Comparison of crystals that contain oxygen by maximum atomic spin moment, formation energy and volume per atom

All values below come from PBE+U calculations in VASP and give the maximum atomic spin moment, formation energy and volume per atom of 9 crystals that contain oxygen.

| crystal | max. spin moment of an atom (μB) | formation energy (eV/atom) | volume per atom (Å³) |
|---|---|---|---|
| Rb6FeNiO5 (Cm) | 3.65 | -1.34 | 23.2 |
| V4Cu3AgO12 (Immm) | 1.11 | -1.76 | 10.1 |
| NaFeAs2O7 (C2) | 4.35 | -1.80 | 12.8 |
| Li2Mn3CoO8 (C2/m) | 3.87 | -1.97 | 10.1 |
| NaNi2P2O8 (P2_1/c) | 1.76 | -2.15 | 11.6 |
| GdTlMo2O8 (P4/nnc) | 6.84 | -2.41 | 16.0 |
| SrTaMnO5 (C2/c) | 3.77 | -2.95 | 14.0 |
| SrVB3O7 (Cmme) | 1.91 | -2.97 | 9.5 |
| Ba3V2O5F2 (I4/mmm) | 1.82 | -3.14 | 15.4 |

Knowing the formation energy of a crystal here says little about its volume per atom.